### Crystals that contain aluminium: volume per atom, formation energy and density

This table contains volume per atom, formation energy and density of 9 crystals that contain aluminium. The values come from PBEsol calculations run in Quantum ESPRESSO 7.5.

```
crystal,structure,volume per atom (Å³),formation energy (eV/atom),density (g/cm³)
Al3InAu2,Fmm2,18.2,-0.1952,8.948
Al2BP3,C222_1,17.0,-0.3953,2.564
AlIn5Pd3,P3m1,20.6,-0.4243,8.231
NbAl2Pt,I-4m2,15.4,-0.5340,9.207
Ta5Al2C3,R-3m,13.5,-0.6195,12.271
ScAlGaInS6,R3,19.3,-1.0267,3.854
ScAl2InN4,Pm,12.6,-1.1022,4.460
Na2AlCoO4,C2/m,9.4,-1.9851,4.319
ScAlGaInO6,R3,10.6,-2.5254,5.542
```

The data show a tendency for formation energy to increase with volume per atom: entries with a larger volume per atom mostly have a higher formation energy. AlIn5Pd3 and Al3InAu2 do not follow this tendency. AlIn5Pd3 has the larger volume per atom (20.6 Å³ against 18.2 Å³), but its formation energy is lower (-0.4243 eV/atom against -0.1952 eV/atom). AlIn5Pd3 has the largest volume per atom, at 20.6 Å³. Na2AlCoO4 has the smallest, at 9.4 Å³.